## Table of density and volume per atom for crystals of space group P6_3mc

We calculated the density and volume per atom of 15 crystals of space group P6_3mc. The method was PET-OMat-S, and the program was UPET 0.3.1. The results are in the table. We did not calculate the mean atomic mass. We read it off the chemical formula.

```
crystal	mean atomic mass (u)	density (g/cm³)	volume per atom (Å³)
KMgSb	61.72	2.541	40.339
Zn2CdTe3	104.33	5.455	31.756
La7Rh3	128.11	7.173	29.657
In3As2P	87.55	5.086	28.580
La7Ni3	114.84	6.704	28.446
MgCdSe2	73.66	4.306	28.407
NaSnP	57.56	3.645	26.223
LaAuGe	136.17	9.406	24.038
VAlO4	23.65	1.802	21.794
GePbC2	75.96	8.154	15.469
Si2GeC	35.20	3.811	15.340
BaNiO3	48.80	5.949	13.623
HfSiC2	57.65	7.161	13.369
Al2GaN3	27.62	4.169	10.999
Al3BN4	18.47	3.273	9.373
```

We saw a tendency in the table. Where the volume per atom was larger, the mean atomic mass was mostly higher too. KMgSb went against this. Its volume per atom was larger than that of LaAuGe (40.339 Å³ against 24.038 Å³). Yet its mean atomic mass was lower: 61.72 u against 136.17 u. The largest volume per atom belonged to KMgSb. It came to 40.339 Å³. The smallest belonged to Al3BN4, at 9.373 Å³. Among the crystals that contain aluminium, 3 in all, the volume per atom averaged 14.055 Å³. The remaining crystals averaged 24.604 Å³.